# Computed effective electron mass, effective hole mass and minimum direct gap of crystals that contain aluminium

Here are effective electron mass, effective hole mass and minimum direct gap for 11 crystals that contain aluminium. The calculations used PBE+D3(BJ) and were carried out in VASP. The input structures had been relaxed with PBEsol. The column of mean atomic mass comes from the chemical formula alone.

| crystal | electron mass (mₑ) | hole mass (mₑ) | minimum direct gap (eV) | mean atomic mass (u) |
|---|---|---|---|---|
| LaLuAl2O6 (P4/nbm) | 0.66 | 1.099 | 3.554 | 46 |
| LaAl2BiO6 (P4/nbm) | 0.59 | 1.032 | 3.230 | 50 |
| Al4N3F3 (C2) | 0.36 | 1.880 | 3.229 | 21 |
| Al2GaInN4 (P-42m) | 0.21 | 0.490 | 1.935 | 37 |
| AlInHgTe4 (I-4) | 0.10 | 0.203 | 1.040 | 122 |
| Al2GaSb2As (Cm) | 0.07 | 0.136 | 0.359 | 74 |
| AlGa4As4P (I-4m2) | 0.07 | 0.142 | 0.985 | 64 |
| Al2Ga3InAs6 (P31m) | 0.05 | 0.127 | 0.481 | 69 |
| AlIn2Sb2P (Cm) | 0.04 | 0.083 | 0.348 | 89 |
| AlGaInAs3 (Imm2) | 0.04 | 0.095 | 0.510 | 73 |
| AlGa4SbAs4 (I-4m2) | 0.03 | 0.085 | 0.421 | 73 |

Crystals with a larger effective hole mass mostly have a larger effective electron mass as well. Al4N3F3 and LaLuAl2O6 are one exception to this. The effective hole mass of Al4N3F3 is larger (1.880 mₑ against 1.099 mₑ). Its effective electron mass is smaller (0.36 mₑ against 0.66 mₑ).

Whether all of these crystals can be made is not shown by these calculations. Some have never been made.